The volume per atom and density given below for 7 crystals of space group I-4m2 were obtained from LDA calculations performed with VASP. The mean atomic mass listed in the table is not a calculated quantity but follows directly from the chemical formula.

| crystal | volume per atom (Å³) | mean atomic mass (u) | density (g/cm³) |
|---|---|---|---|
| CdTe | 32.92 | 120 | 6.1 |
| GeSb2Te4 | 30.05 | 118 | 6.5 |
| InSb | 26.04 | 118 | 7.5 |
| HgTe | 25.93 | 164 | 10.5 |
| GaSb | 22.33 | 96 | 7.1 |
| ZnSe | 21.57 | 72 | 5.6 |
| ZrH | 12.76 | 46 | 6.0 |

There is a broad tendency for the volume per atom to increase with the mean atomic mass: entries with a higher mean atomic mass mostly show a larger volume per atom. The trend does not hold for HgTe and GeSb2Te4. The mean atomic mass is higher for HgTe (164 u) than for GeSb2Te4 (118 u), but the volume per atom of HgTe, 25.93 Å³, is smaller than the 30.05 Å³ of GeSb2Te4.